The table lists the defect formation energy, outward shift of the neighbours, gap between filled and empty levels and maximum shift of a host atom of 7 point defects in crystals that contain germanium, calculated with LDA in VASP 6.6.1.

```
crystal	crystal structure	defect	defect formation energy (eV)	mean outward shift of neighbours (Å)	gap between filled and empty levels (eV)	max. shift of a host atom (Å)
SiGe	Imm2	Si-on-Ge antisite (site 5 of 5), cell of 30 atoms	0.03	0.0	0.3	0.04
GeSeS	–	Se vacancy, sheet, cell of 35 atoms	0.06	0.3	0.0	0.26
Co4Si3Ge	R3	Co vacancy (next to 6 Co, 2 Ge and 5 Si), cell of 31 atoms	1.40	0.0	0.0	0.11
Si3Ge4Sn	P-43m	Sn vacancy, cell of 31 atoms	2.58	-0.3	0.0	0.34
Si3Ge3N8	P-6	N vacancy (next to 3 Ge), cell of 27 atoms	3.54	-0.1	0.0	0.12
SiGeSn2O8	Cmm2	O vacancy (site 3 of 4), cell of 23 atoms	4.47	-0.1	1.5	0.36
Si9Ge3N16	P1	Si vacancy (site 8 of 9), cell of 27 atoms	10.14	0.5	0.6	1.09
```

The Si vacancy in Si9Ge3N16 has the largest outward shift of the neighbours of all entries, 0.5 Å, while the Sn vacancy in Si3Ge4Sn has the smallest outward shift of the neighbours, −0.3 Å. Within this table, the gap between filled and empty levels cannot be inferred from the outward shift of the neighbours. The two show no clear trend. Only neutral defects are considered, with the pure elements as reservoirs for the exchanged atoms.